## Minimum optical phonon frequency, lattice parameter b and lattice parameter a for a set of crystals of space group Immm that contain molybdenum

We calculated the minimum optical phonon frequency, lattice parameter b and lattice parameter a of 6 crystals of space group Immm that contain molybdenum with EAM in LAMMPS and give the results in the table.

| crystal | min. optical phonon at Γ (cm⁻¹) | b (Å) | a (Å) |
|---|---|---|---|
| WMo3 | 146 | 4.4687 | 3.16 |
| CoMo3 | 135 | 4.4156 | 3.08 |
| TiMo3 | 156 | 4.5051 | 3.16 |
| AlMo3 | 137 | 4.5452 | 3.12 |
| Ta2WMo | 107 | 4.5526 | 3.22 |
| Ag2Mo | 86 | 4.2608 | 2.81 |

No crystal here has a lattice parameter a above that of Ta2WMo, which is 3.22 Å, and none has one below that of Ag2Mo, which is 2.81 Å. On the whole, the lattice parameter a rises with the lattice parameter b: where the lattice parameter b is larger, the lattice parameter a tends to be larger too. AlMo3 and WMo3 go the other way. Although the lattice parameter b of AlMo3 is larger (4.5452 Å versus 4.4687 Å), its lattice parameter a of 3.12 Å is smaller than the 3.16 Å found for WMo3.